Table of minimum direct gaps for crystals that contain aluminium

For 9 crystals that contain aluminium we calculated the minimum direct gaps with HSE03, using VASP, and the results are collected in the following table. Before these calculations, the structures were relaxed with a different method, PBE. Unlike the other columns, the mean atomic mass is not calculated here but taken from the formula.

\begin{tabular}{lrrr}
\hline
crystal & structure & minimum direct gap (eV) & mean atomic mass (u) \\
\hline
AlB5N6 & P31m & 6.24 & 13.8 \\
GaAlN2 & R-3m & 3.73 & 31.2 \\
Al3AsP2 & P3m1 & 2.95 & 36.3 \\
AlInCu2O4 & P-3m1 & 2.91 & 41.6 \\
InAlN2 & Pmn2\_1 & 1.85 & 42.5 \\
Al3As2P & P3m1 & 2.65 & 43.6 \\
Al2SbP & P3m1 & 0.69 & 51.7 \\
AlGa5As6 & Cm & 1.03 & 68.8 \\
AlSb & wurtzite & 1.42 & 74.4 \\
\hline
\end{tabular}

As a rule of thumb for this table, the minimum direct gap is smaller in crystals whose mean atomic mass is higher. The tendency does not hold everywhere. Compare AlSb and Al2SbP: the mean atomic mass is 74.4 u for AlSb and 51.7 u for Al2SbP, while the minimum direct gap is 1.42 eV for AlSb and 0.69 eV for Al2SbP, so the minimum direct gap of AlSb is larger. The minimum direct gap spans from 0.69 eV for Al2SbP to 6.24 eV for AlB5N6.